For 12 crystals of three elements, the formation energy, density and volume per atom were calculated with WC, using GPAW 26.7.0, and are listed below.

| crystal | structure | formation energy (eV/atom) | density (g/cm³) | volume per atom (Å³) |
|---|---|---|---|---|
| Ga5As4P | I-4 | -0.3231 | 5.01 | 22.50 |
| PdSnBr6 | R-3 | -0.5568 | 5.25 | 27.84 |
| In2SbAs | P3m1 | -0.1105 | 5.67 | 31.23 |
| Ba3CdO4 | Amm2 | -2.1076 | 6.15 | 19.87 |
| Ba3SnO4 | Amm2 | -2.2867 | 6.19 | 19.93 |
| Ag4TeS5 | I4/m | -0.0351 | 6.43 | 18.58 |
| NaTaO3 | R3c | -2.6882 | 7.01 | 11.93 |
| Fe6SiGe2 | P-62m | -0.2123 | 7.88 | 11.91 |
| Ti2CuW | P4/mmm | -0.0758 | 9.56 | 14.90 |
| WMoGe4 | P4/mmm | -0.1293 | 10.53 | 14.98 |
| TaMoC2 | P-6 | -0.0109 | 11.00 | 11.36 |
| HfTaGe2 | P4/mmm | -0.2859 | 11.32 | 18.51 |

In the table, the density of HfTaGe2 (11.32 g/cm³) is the highest, and that of Ga5As4P (5.01 g/cm³) the lowest. In most cases, a higher density goes with a smaller volume per atom.

The tendency does not hold for HfTaGe2 compared with Fe6SiGe2. Although the density of HfTaGe2 is higher, at 11.32 g/cm³ against 7.88 g/cm³, its volume per atom of 18.51 Å³ is larger than the 11.91 Å³ of Fe6SiGe2. HfTaGe2 has the larger volume per atom, yet it is denser than Fe6SiGe2. Its atoms are heavier on average, 126 u against 56 u. Since density is mean atomic mass divided by volume per atom, this accounts for the difference. Splitting the table gives 3 crystals that contain germanium, with a mean density of 9.91 g/cm³. The other crystals average 6.92 g/cm³.